In this table, 11 films that contain selenium appear with their band gap and mean nearest-neighbour distance. None of the numbers were measured. All were calculated with r2SCAN in the unnamed code.

```
crystal            crystal structure                   film  band gap (eV)  mean nearest-neighbour distance (Å)
PdSe2(100)                      Pa-3                 12.6 Å            0.0                               2.4511
BaMo3Se3(0001)                P6_3/m                 11.2 Å            0.0                               2.6968
Pd4As4Se3S(110)                    –  9 Å, S at the surface            0.0                               2.3802
CuSe(110)                zinc blende                  9.6 Å            0.0                               2.3220
CsSeO4(001)                 I4_1/amd                  3.6 Å            0.0                               1.9383
Mg2ZnCdSe4(100)                I-42m                  8.9 Å            0.6                               2.4417
Ag3PSe4(100)                  Pmn2_1                 11.8 Å            1.2                               2.3634
Cd2Hg3Te3Se2(010)                 Cm                  6.9 Å            1.3                               2.6822
ZnHg2SeS2(11-20)                P3m1                  8.3 Å            1.3                               2.4235
Hg2SeS(11-20)                   P3m1                  6.4 Å            1.3                               2.5380
AlAgSe2(110)                   I-42d                  6.4 Å            1.9                               2.4004
```

At the top end of the mean nearest-neighbour distance range stands BaMo3Se3(0001) with 2.6968 Å. The bottom end is CsSeO4(001) with 1.9383 Å. Between band gap and mean nearest-neighbour distance there is no evident trend across the listed crystals.